# Computed formation energy and volume per atom of crystals of space group Fm-3m that contain lead

We consider 8 crystals of space group Fm-3m that contain lead. Their formation energy and volume per atom were computed in VASP at the HSE06 level and are listed below. Unlike the other columns, the mean atomic mass requires no calculation. The formula determines it.

```
crystal    mean atomic mass (u)  formation energy (eV/atom)  volume per atom (Å³)
RuPb2BiO6                    82                       -0.93                 14.68
ScTaPb2O6                    74                       -2.44                 13.44
SrGe2PbO6                    54                       -1.83                 11.13
CaGe2PbO6                    49                       -1.82                 10.86
BaGe2PbO6                    59                       -1.77                 11.58
NbAlPb2O6                    63                       -2.22                 11.99
Ba2TiPbO6                    63                       -2.51                 13.96
SrYPb6                      177                       -0.38                 29.80
```

Of all entries, SrYPb6 has the largest volume per atom (29.80 Å³). At the other end stands CaGe2PbO6, with 10.86 Å³. A trend is visible. Crystals with a larger volume per atom mostly show a higher mean atomic mass. Compare Ba2TiPbO6 and ScTaPb2O6. The volume per atom of Ba2TiPbO6 is larger, at 13.96 Å³ against 13.44 Å³. Yet its mean atomic mass is lower: 63 u against 74 u. On average, the volume per atom is 11.19 Å³ for the 3 crystals that contain germanium, and 16.77 Å³ for the rest. The series CaGe2PbO6 10.86 Å³, SrGe2PbO6 11.13 Å³, BaGe2PbO6 11.58 Å³ follows one group downwards. At each step the volume per atom becomes larger.